Calculated elastic constant C33, elastic constant C44 and elastic constant C12 of crystals that contain tellurium

This table holds 13 crystals that contain tellurium. Its columns give the elastic constant C33, elastic constant C44 and elastic constant C12. All values came from PET-OMat-S calculations in UPET.

| crystal | structure | C33 (GPa) | C44 (GPa) | C12 (GPa) |
|---|---|---|---|---|
| Li2CrTe2 | P-4m2 | 32 | 4 | 12 |
| InTlTe2 | I4/mcm | 47 | 6 | 15 |
| MgAg2SiTe4 | I-4 | 50 | 20 | 32 |
| MgTe | R3m | 53 | 9 | 28 |
| AlAgTe2 | P-4m2 | 59 | 21 | 23 |
| Mg5TeS4 | I-4m2 | 60 | 23 | 28 |
| Mg8Te3Se4S | P3m1 | 62 | 12 | 33 |
| Cd7Te5Se2 | R3m | 64 | 12 | 27 |
| ZnPbTe2 | R-3m | 70 | 13 | 40 |
| Mg5TeSe2S2 | R3m | 76 | 13 | 36 |
| Zn4TeSeS2 | P-4m2 | 78 | 36 | 23 |
| ScTaGe2Te2 | P4mm | 118 | 63 | 59 |
| Co3TeO6 | R3 | 210 | 47 | 126 |

Elastic constant C33 and elastic constant C44 tended to rise together. A higher elastic constant C33 usually came with a higher elastic constant C44. The tendency failed for Mg8Te3Se4S and MgAg2SiTe4. Mg8Te3Se4S had a higher elastic constant C33 (62 GPa against 50 GPa). But its elastic constant C44 of 12 GPa was lower than the 20 GPa of MgAg2SiTe4.